## Calculated density and mean nearest-neighbour distance for crystals that contain oxygen

This table lists the density and mean nearest-neighbour distance of 12 crystals that contain oxygen. The values were calculated with SevenNet-l3i5 in SevenNet. The mean atomic mass depends only on the chemical formula. It is therefore not a calculated property.

```
crystal	structure	mean atomic mass (u)	density (g/cm³)	mean nearest-neighbour distance (Å)
CaZnSi2O6	C2/c	26	3.70	1.75
ZrTi3O8	P-42m	30	4.80	1.92
RbZnCO3F	P-6m2	33	3.90	1.76
Nb2O5	Cm	38	4.67	1.95
MoTeO6	P4cc	40	4.86	1.89
Zr3MoO8	C222	41	4.71	2.09
ZrHfGe2O6	Amm2	51	5.84	1.96
NaScHf2O6	I-42m	52	6.91	2.14
AlBiO3	cubic perovskite	57	8.67	2.05
BaSrHf2O6	I-42m	68	7.82	2.23
BaBiO3	C2/m	79	7.60	2.30
Ba2SO	Pmma	81	4.95	2.91
```

The mean nearest-neighbour distance and the mean atomic mass seem to rise together. There may be exceptions to this. One exception can be seen when ZrTi3O8 is compared with RbZnCO3F. ZrTi3O8 has the larger mean nearest-neighbour distance, 1.92 Å against 1.76 Å. But its mean atomic mass is lower, 30 u against 33 u. Ba2SO has a mean nearest-neighbour distance of 2.91 Å. This is the largest mean nearest-neighbour distance in the table. CaZnSi2O6 has the smallest mean nearest-neighbour distance, at 1.75 Å.